### Crystals of space group R3m that contain nitrogen and their calculated minimum direct gap, density and lattice parameter a

For 6 crystals of space group R3m that contain nitrogen, the minimum direct gap, density and lattice parameter a given here were obtained from PBE+D3(BJ) calculations carried out with SIESTA 5.4.2. The column of mean atomic masses is taken from the formulas and does not come from the calculations.

| crystal | minimum direct gap (eV) | density (g/cm³) | a (Å) | mean atomic mass (u) |
|---|---|---|---|---|
| GaInN2 | 0.170 | 6.37 | 3.39 | 53.1 |
| ZnSiN2 | 0.744 | 4.78 | 3.06 | 30.4 |
| In2BrN | 0.757 | 5.63 | 3.63 | 80.9 |
| In2NCl | 0.808 | 5.15 | 3.60 | 69.8 |
| MgSiN2 | 1.477 | 3.06 | 3.08 | 20.1 |
| GaAlN2 | 2.724 | 4.69 | 3.15 | 31.2 |

The lattice parameter a and the mean atomic mass tend to rise together: where the lattice parameter a is larger, the mean atomic mass is mostly higher too. The tendency does not hold for every pair. MgSiN2 has the larger lattice parameter a (3.08 Å against 3.06 Å for ZnSiN2), yet its mean atomic mass of 20.1 u is lower than that of ZnSiN2, at 30.4 u. The lattice parameter a ranges from 3.06 Å for ZnSiN2 up to 3.63 Å for In2BrN.